Crystals of space group P3m1 that contain sodium, with calculated mean nearest-neighbour distance and band gap

Here you will find 16 crystals of space group P3m1 that contain sodium, each with its mean nearest-neighbour distance and band gap. None of these values are measured. They come from PBEsol calculations run in VASP.

<table>
<tr><th>crystal</th><th>mean nearest-neighbour distance (Å)</th><th>band gap (eV)</th></tr>
<tr><td>CsKBa2Na8</td><td>3.8277</td><td>0.00</td></tr>
<tr><td>K5NaP2</td><td>3.1437</td><td>0.20</td></tr>
<tr><td>NaLiTe2</td><td>2.9564</td><td>0.00</td></tr>
<tr><td>NaSbTeSe</td><td>2.8221</td><td>0.33</td></tr>
<tr><td>NaLiTeSe</td><td>2.8125</td><td>0.00</td></tr>
<tr><td>Na2LiBr2Cl</td><td>2.7884</td><td>4.28</td></tr>
<tr><td>NaLi5Sb2</td><td>2.7576</td><td>0.57</td></tr>
<tr><td>NaAgCl2</td><td>2.7499</td><td>1.84</td></tr>
<tr><td>NaLiSe2</td><td>2.6537</td><td>0.28</td></tr>
<tr><td>NaAlTe2</td><td>2.6509</td><td>0.00</td></tr>
<tr><td>NaAgBrCl</td><td>2.6287</td><td>1.90</td></tr>
<tr><td>Na3LiS4</td><td>2.4812</td><td>1.19</td></tr>
<tr><td>NaCu4Se3S</td><td>2.4016</td><td>0.00</td></tr>
<tr><td>NaCu4Se2S2</td><td>2.3534</td><td>0.00</td></tr>
<tr><td>NaYSO</td><td>2.2652</td><td>3.22</td></tr>
<tr><td>NaGaSO</td><td>2.1449</td><td>0.00</td></tr>
</table>

In this table the mean nearest-neighbour distance and the band gap show no clear relation. On average, the band gap is 2.67 eV for the 3 crystals that contain chlorine, and 0.45 eV for the rest.